### Table of lattice parameter a and formation energy for crystals with the Heusler structure that contain silicon

The lattice parameter a and formation energy below were calculated for 10 crystals with the Heusler structure that contain silicon with MACE-MPA-0, using MACE. Mean atomic mass is fixed by the formula and is not a result of the calculations.

```
crystal  mean atomic mass (u)  a (Å)  formation energy (eV/atom)
MnRu2Si                  71.3   5.93                       -0.48
MnFe2Si                  48.7   5.58                       -0.34
BeCo2Si                  38.7   5.35                       -0.60
HfV2Si                   77.1   6.20                       -0.17
MnMo2Si                  68.7   5.99                       -0.15
FeCo2Si                  50.4   5.62                       -0.35
VMn2Si                   47.2   5.68                       -0.55
CrCo2Si                  49.5   5.64                       -0.28
FeRu2Si                  71.5   5.92                       -0.36
Co2RuSi                  61.8   5.76                        0.00
```

HfV2Si has the largest lattice parameter a in the table, 6.20 Å, and BeCo2Si the smallest lattice parameter a, 5.35 Å. On the whole, the mean atomic mass is higher where the lattice parameter a is larger. One exception is MnMo2Si compared with FeRu2Si: a larger lattice parameter a (5.99 Å against 5.92 Å), but a lower mean atomic mass (68.7 u against 71.5 u). Likewise, VMn2Si has a larger lattice parameter a than FeCo2Si (5.68 Å against 5.62 Å), yet its mean atomic mass is lower, at 47.2 u against 50.4 u. Of the crystals, 4 contain cobalt. Their mean lattice parameter a is 5.59 Å, against 5.88 Å for the others.